The following values of density and mean nearest-neighbour distance were calculated for 12 crystals of space group I4/m with HSE06, using the unnamed code. The mean atomic mass in the table is taken from the chemical formula, not from the calculations.

```
crystal    density (g/cm³)  mean nearest-neighbour distance (Å)  mean atomic mass (u)
Mg4VO5               4.006                               2.0872                 22.82
Sr2LiRuO6            5.282                               2.0233                 37.92
Sr2ZnWO6             6.918                               2.0640                 52.05
Ni4Mo                9.768                               2.5016                 66.14
Ba4SrO5              5.852                               2.6607                 71.69
Nb5Se4               7.751                               2.6153                 86.71
CdSn4Se5             6.128                               2.8733                 98.21
Ga2Te5               5.655                               2.7004                111.06
Hf5S4                9.609                               2.6315                113.41
Hf5Te4              10.764                               2.9185                155.87
Ta4Nb               15.005                               2.8203                163.34
Au4W                19.067                               2.8158                194.34
```

- At 19.067 g/cm³, the density of Au4W is the highest in the set. That of Mg4VO5, 4.006 g/cm³, is the lowest.
- In most cases, a higher mean atomic mass goes with a higher density.
- The tendency does not hold for Ga2Te5 and Ni4Mo. The mean atomic mass of Ga2Te5 is higher, 111.06 u against 66.14 u, but its density, 5.655 g/cm³, is lower than that of Ni4Mo, 9.768 g/cm³.
- Ga2Te5 is the less dense of the two, although its atoms are heavier than those of Ni4Mo. The reason is the volume per atom, which is 32.6 Å³ for Ga2Te5 against 11.2 Å³ for Ni4Mo.
- The tendency also fails for Ba4SrO5 relative to Sr2ZnWO6. With a higher mean atomic mass of 71.69 u compared with 52.05 u, Ba4SrO5 nevertheless shows a lower density, 5.852 g/cm³ against 6.918 g/cm³.
- Although the atoms of Ba4SrO5 are heavier on average than those of Sr2ZnWO6, Ba4SrO5 has the lower density. Its atoms take up more room, 20.3 Å³ against 12.5 Å³, and this accounts for the difference.
- Crystals that contain oxygen, 4 in number, average a density of 5.514 g/cm³. The rest average 10.468 g/cm³.